Calculated volume per atom and minimum direct gap for crystals that contain sodium

Let's start with the table. It has 8 crystals that contain sodium, and the volume per atom and minimum direct gap for each come from calculations with optB86b-vdW in VASP 6.6.1.

```
crystal  structure  volume per atom (Å³)  minimum direct gap (eV)
NaHF2         R-3m                  11.9                     7.18
NaCNO          R3m                  13.9                     4.62
NaCSN          R3m                  19.3                     4.20
NaNbO3         R-3                  12.8                     4.08
NaSeCN         R3m                  21.3                     3.20
Na3ClO       Pm-3m                  18.1                     2.15
NaMgAs      P4/nmm                  22.9                     1.07
Na3As     P6_3/mmc                  24.8                     0.16
```

Now compare minimum direct gap with volume per atom: crystals with a larger minimum direct gap mostly have a smaller volume per atom. Against the trend, NaCNO has a larger minimum direct gap than NaNbO3, 4.62 eV against 4.08 eV, and a volume per atom that is larger, 13.9 Å³ against 12.8 Å³.

It is worth keeping in mind that some of these crystals exist only on paper. The calculations say nothing about whether each one can actually be made.